**Crystals that contain tin, calculated band gaps**

The band gaps given here for 13 crystals that contain tin come from PBE0@PBE calculations in GPAW. Before these calculations, each structure was relaxed with LDA. Unlike the other columns, the mean atomic mass comes from the formula alone.

| crystal | mean atomic mass (u) | band gap (eV) |
|---|---|---|
| Si2SnO6 (C2) | 30.1 | 6.12 |
| K2WSnF12 (Cmmm) | 38.0 | 5.44 |
| CaSnO3 (P4mm) | 41.4 | 4.28 |
| CaSnO3 (R3m) | 41.4 | 4.29 |
| SnO2 (I4_1/amd) | 50.2 | 4.23 |
| SnO2 (rutile) | 50.2 | 3.69 |
| BaCaSn2O6 (P4/mmm) | 51.1 | 4.12 |
| ZnCdSn2O6 (R3) | 51.1 | 3.81 |
| Sn3N4 (P31c) | 58.9 | 2.28 |
| Sn3N4 (P6_3/m) | 58.9 | 2.13 |
| SnS2 (I-42d) | 60.9 | 3.26 |
| SnC (wurtzite) | 65.4 | 2.53 |
| BaSn2PbO6 (P4/mmm) | 67.8 | 3.92 |

Where the band gap is larger, the mean atomic mass is mostly lower. The tendency fails for BaSn2PbO6 compared with Sn3N4 (P31c): band gap 3.92 eV against 2.28 eV, yet mean atomic mass 67.8 u against 58.9 u, so its mean atomic mass is higher despite its larger band gap.